This table presents the minimum direct gap and minimum optical phonon frequency of 11 crystals of space group P3m1. The values were computed with vdW-DF-cx using SIESTA.

| crystal | minimum direct gap (eV) | min. optical phonon at Γ (cm⁻¹) |
|---|---|---|
| Zn2IN | 0.3 | 35.1 |
| Ga3InTe2Se2 | 0.3 | 18.1 |
| Al3SbAs2 | 0.7 | 53.3 |
| ZnCdSeS | 0.8 | 38.6 |
| ScInCS | 1.1 | 75.1 |
| MgZn2O3 | 1.4 | 75.2 |
| MgCd2SeS2 | 1.5 | 38.5 |
| Sr2PH | 1.7 | 100.2 |
| Ca2PH | 1.7 | 156.6 |
| YAlO3 | 3.0 | 149.9 |
| LaYO3 | 4.4 | 123.0 |

A larger minimum direct gap is usually accompanied by a higher minimum optical phonon frequency in this table. Not every pair follows the trend. MgCd2SeS2, whose minimum direct gap is larger than that of Al3SbAs2 (1.5 eV versus 0.7 eV), has a minimum optical phonon frequency of 38.5 cm⁻¹, which is lower than the 53.3 cm⁻¹ found for Al3SbAs2.

LaYO3 and Ca2PH also run against the tendency: the minimum direct gap is larger for LaYO3, at 4.4 eV compared with 1.7 eV, while the minimum optical phonon frequency of LaYO3, 123.0 cm⁻¹, is lower than that of Ca2PH, 156.6 cm⁻¹. Splitting the table into the 3 crystals that contain oxygen and the remainder gives mean minimum direct gaps of 2.9 eV and 1.0 eV, respectively. Whether each of these crystals can actually be made is not settled by such calculations, and some are known only on paper.